# Calculated distance to the site's neighbours and change in volume per atom for carbon-doped crystals

Below are distance to the site's neighbours and change in volume per atom for 9 carbon-doped crystals. The values come from PBEsol calculations run in VASP 6.6.1.

```
crystal	crystal structure	defect	mean distance to neighbours (Å)	change in volume (%)
GaInAs2	R3m	C-doped, cell of 28 atoms	2.137	-4.56
Sc4AlN5	R-3m	C-doped, cell of 40 atoms	2.243	0.55
TaNb3N4	P-6m2	C-doped, cell of 32 atoms	2.214	0.25
NiWP	P-62m	C-doped, cell of 27 atoms	2.029	-1.82
ZrBN2Cl	I-4m2	C-doped, cell of 25 atoms	1.456	1.33
ZnSnAs2	R3m	C-doped, cell of 28 atoms	2.026	-4.05
Si9Ge	I-4	C-doped, cell of 40 atoms	1.984	-3.49
GaInAsP	Pmm2	C-doped, cell of 32 atoms	2.111	-3.05
Al3InN4	P-43m	C-doped, cell of 32 atoms	2.024	0.95
```

2.243 Å for C-doped Sc4AlN5 is the largest distance to the site's neighbours listed. The smallest is 1.456 Å, for C-doped ZrBN2Cl. Here the distance to the site's neighbours varies without a clear connection to the change in volume per atom.